MACE was used with MACE-MPA-0 to calculate density and mean nearest-neighbour distance. The calculations cover 7 crystals of space group Pm-3m. The table below gives the results. The mean atomic mass is not a calculated result. It follows directly from the chemical formula.

\begin{tabular}{lrrr}
\hline
crystal & density (g/cm³) & mean atomic mass (u) & mean nearest-neighbour distance (Å) \\
\hline
Rb3BrO & 3.41 & 70.46 & 3.008 \\
Li8Cd4Pd3Sn & 5.98 & 58.95 & 2.735 \\
AlIn3N4 & 7.40 & 53.43 & 2.289 \\
Sc3TiN4 & 4.53 & 29.85 & 2.221 \\
Al3InN4 & 5.30 & 31.47 & 2.145 \\
Fe3HgC & 10.71 & 76.03 & 2.107 \\
VCo3N & 7.83 & 48.35 & 2.011 \\
\hline
\end{tabular}

As a rule, the mean nearest-neighbour distance is smaller in crystals whose density is higher. Li8Cd4Pd3Sn and Sc3TiN4 are an example of an exception. Although the density of Li8Cd4Pd3Sn is higher, at 5.98 g/cm³ against 4.53 g/cm³, its mean nearest-neighbour distance is larger, at 2.735 Å against 2.221 Å. The mean nearest-neighbour distance is largest for Rb3BrO (3.008 Å) and smallest for VCo3N (2.011 Å).